Crystals that contain bismuth: band gaps

We take 7 crystals that contain bismuth and compare their band gaps, calculated with G0W0@r2SCAN using VASP 6.6.1. Before these calculations, the structures had been relaxed with HSE06. Unlike the other columns, the mean atomic mass is fixed by the formula rather than calculated.

| crystal | structure | band gap (eV) | mean atomic mass (u) |
|---|---|---|---|
| Li3BiO4 | I-43m | 3.326 | 36.7 |
| Li9BiSb2 | Immm | 1.218 | 42.9 |
| Na2BiSbO4 | C2 | 2.531 | 55.1 |
| BaSrScBiO6 | R3 | 4.148 | 57.5 |
| Ba2BiSbO6 | R-3 | 3.086 | 70.1 |
| Cs2AgBiCl6 | Fm-3m | 3.522 | 79.5 |
| Ge2Bi2S5 | Cm | 1.027 | 80.4 |

Looking at band gap, the range runs from 1.027 eV for Ge2Bi2S5 up to 4.148 eV for BaSrScBiO6. In this table, band gap and mean atomic mass show no clear relation.